The following table summarises calculated formation energy, volume per atom and band gap for 9 crystals that contain cadmium, obtained with optB88-vdW in CP2K 2026.2.

```
crystal,formation energy (eV/atom),volume per atom (Å³),band gap (eV)
CdSnS2 (P4/mmm),-0.614,23.46,0.0
CdPbS2 (P4/mmm),-0.657,24.51,0.0
SrCd2Ge2 (I4/mmm),-0.309,25.28,0.0
CaCd2 (P6/mmm),-0.358,26.43,0.0
ZnCdSeS (P-6m2),-0.514,27.04,0.9
CdGe2Br6 (P-3m1),-1.005,29.88,2.2
ZnCdTeSe (R3m),-0.551,30.02,0.5
CsLuCdSe3 (Cmcm),-1.398,31.11,2.0
CsLuCdTe3 (Cmcm),-1.107,37.27,1.5
```

Sorting the crystals by band gap reveals a general tendency for the volume per atom to be larger where the band gap is larger. The trend does not hold for every pair. For CdGe2Br6 the band gap is 2.2 eV, larger than the 1.5 eV of CsLuCdTe3, but the volume per atom of CdGe2Br6 is 29.88 Å³, which is smaller than the 37.27 Å³ found for CsLuCdTe3. It should be kept in mind that such calculations say nothing about whether each of these crystals can be made. Some are known only on paper.